### Films that contain aluminium: density of states near the Fermi level and work function

Here are 13 films that contain aluminium together with their density of states near the Fermi level and work function. These values are calculated, not measured: the method is PBE, and the program is SIESTA. The atomic positions and cell shapes were taken from a relaxation with PBEsol.

| crystal | crystal structure | film | DOS within 0.2 eV of the Fermi level (states/eV per atom) | work function (eV) |
|---|---|---|---|---|
| Al2RhOs(110) | Heusler | 4.2 Å | 1.1 | 4.7 |
| AlNi(110) | – | 12 Å, Al at the surface | 0.5 | 4.6 |
| Al6Co2RhRu3(100) | P2/m | 6.2 Å | 0.9 | 4.6 |
| AlGaRu2(110) | P4/mmm | 6.3 Å | 1.0 | 4.5 |
| Ta2AlGa(110) | Pmmm | 11.6 Å | 0.5 | 4.4 |
| Al3CoNi2(10-10) | P-3m1 | 7.0 Å | 0.6 | 4.2 |
| Al4Ni3Pt(100) | Cmmm | 14.6 Å | 0.4 | 4.1 |
| TiTaAl4(010) | Amm2 | 9.7 Å | 0.5 | 4.0 |
| Al4Co3(001) | C2/m | 4.5 Å | 1.0 | 3.9 |
| Al3Ag(001) | C2/m | 9.6 Å | 0.4 | 3.9 |
| HfAl2(10-10) | P6_3/mmc | 4.5 Å | 0.8 | 3.6 |
| YAl3(0001) | P6_3/mmc | 9.1 Å | 0.7 | 3.5 |
| Zr2AlC(10-10) | P6_3/mmc | 5.7 Å | 0.9 | 3.5 |

In this set of crystals, knowing the density of states near the Fermi level tells us little about the work function.